# Films that contain boron: calculated electron affinity and minimum direct gap

Listed below are 9 films that contain boron together with their electron affinity and minimum direct gap, as calculated with r2SCAN using VASP. The geometries had been optimized with PBEsol prior to the calculations reported here.

| crystal | crystal structure | film | electron affinity (eV) | minimum direct gap (eV) |
|---|---|---|---|---|
| AlBN2(11-20) | P3m1 | 12.8 Å | 2.34 | 2.3 |
| In2BSb3(100) | Imm2 | 8.4 Å | 4.28 | 0.4 |
| B3PN2(11-20) | P3m1 | 8.3 Å | 4.31 | 1.2 |
| BN(110) | – | 8 Å, B at the surface | 3.78 | 3.7 |
| B6As(10-11) | R-3m | 9.7 Å | 5.29 | 0.4 |
| AlBAs2(11-20) | R3m | 5.5 Å | 3.84 | 0.7 |
| InBAsP(11-20) | P3m1 | 7.4 Å | 4.08 | 1.3 |
| Ga2BSb2As(100) | Imm2 | 4.0 Å | 3.88 | 1.2 |
| LaBO3(010) | – | 8 Å, O at the surface | 2.53 | 4.1 |

Averaged over the 4 crystals that contain arsenic, the minimum direct gap is 0.9 eV. For the remaining crystals the mean is 2.3 eV. For most pairs of crystals, the one with the larger minimum direct gap has the smaller electron affinity. The trend does not hold for InBAsP(11-20) and AlBAs2(11-20). Although the minimum direct gap of InBAsP(11-20) is larger, at 1.3 eV compared with 0.7 eV, its electron affinity is larger: 4.08 eV against 3.84 eV.